We calculate the electronic permittivity and band gap of 15 crystals of two elements with PBEsol, running Quantum ESPRESSO, and collect the results in this table. The crystal structures come from an earlier relaxation with PBE. We derive the mean atomic mass from the chemical formula, not from the calculations.

<table>
<tr><th>crystal</th><th>electronic relative permittivity</th><th>band gap (eV)</th><th>mean atomic mass (u)</th></tr>
<tr><td>PbF2 (fluorite)</td><td>3.340</td><td>4.3</td><td>81.7</td></tr>
<tr><td>La2O3 (P-3m1)</td><td>4.806</td><td>3.8</td><td>65.2</td></tr>
<tr><td>GaP (zinc blende)</td><td>10.974</td><td>1.5</td><td>50.3</td></tr>
<tr><td>SnO2 (Fd-3m)</td><td>2.822</td><td>1.3</td><td>50.2</td></tr>
<tr><td>SnO2 (I4_1/amd)</td><td>4.400</td><td>1.2</td><td>50.2</td></tr>
<tr><td>ZrO2 (I4_1/amd)</td><td>4.485</td><td>3.8</td><td>41.1</td></tr>
<tr><td>CaCl2 (Pnnm)</td><td>2.784</td><td>5.2</td><td>37.0</td></tr>
<tr><td>Li2Se (antifluorite)</td><td>4.408</td><td>2.8</td><td>31.0</td></tr>
<tr><td>ScN (zinc blende)</td><td>6.690</td><td>2.4</td><td>29.5</td></tr>
<tr><td>NaCl (rock salt)</td><td>2.534</td><td>4.8</td><td>29.2</td></tr>
<tr><td>AlP (zinc blende)</td><td>8.371</td><td>1.5</td><td>29.0</td></tr>
<tr><td>NaF (rock salt)</td><td>1.884</td><td>6.0</td><td>21.0</td></tr>
<tr><td>SiC (zinc blende)</td><td>7.085</td><td>1.3</td><td>20.0</td></tr>
<tr><td>SiO2 (P3_121)</td><td>2.446</td><td>5.6</td><td>20.0</td></tr>
<tr><td>SiO2 (rutile)</td><td>3.511</td><td>5.0</td><td>20.0</td></tr>
</table>

NaF shows the lowest electronic permittivity (1.884), while GaP shows the highest (10.974). Crystals with a higher electronic permittivity mostly have a smaller band gap.

Compare La2O3 with SnO2 (Fd-3m): La2O3 has a higher electronic permittivity (4.806 against 2.822), and still its band gap is larger (3.8 eV against 1.3 eV). Nearly equal electronic permittivities (2.822 for SnO2 (Fd-3m), 2.784 for CaCl2) go with clearly different band gaps (1.3 eV and 5.2 eV).